Young's modulus, maximum zone-centre phonon frequency without LO shift and bulk modulus across crystals of space group Ama2

The table we put together listed the Young's modulus, maximum zone-centre phonon frequency without LO shift and bulk modulus of 13 crystals of space group Ama2, all calculated with MACE-MPA-0 in MACE 0.3.16.

```
crystal    Young's modulus (GPa)  max. phonon at Γ, no LO shift (cm⁻¹)  bulk modulus (GPa)
Mn2FeSn                      118                                213.64               81.52
Al4Sb2AsP                     82                                384.77               66.05
VMnBe                        200                                609.85              184.01
Ni2CuSn                      139                                226.12              139.62
MgCuO2                        59                                559.21              109.65
Ga4Sb2AsP                     78                                341.79               56.34
Fe3RuW2                      265                                318.58              280.01
NiCu2Sn                      119                                207.71              122.84
VCu2Sn                       104                                214.53              107.46
MgCoO2                       103                                548.04              106.77
MgMn2Ir                      107                                349.06              100.43
SnPb2Te4                      12                                163.84               15.31
SnPb2Se4                      26                                209.01               22.98
```

Crystals whose Young's modulus was higher usually had a bulk modulus that was higher as well, with some exceptions. Take Mn2FeSn and MgCuO2. Mn2FeSn had a higher Young's modulus (118 GPa vs. 59 GPa) but a lower bulk modulus (81.52 GPa vs. 109.65 GPa), which went against the trend. For Young's modulus, the range ran from 12 GPa for SnPb2Te4 up to 265 GPa for Fe3RuW2.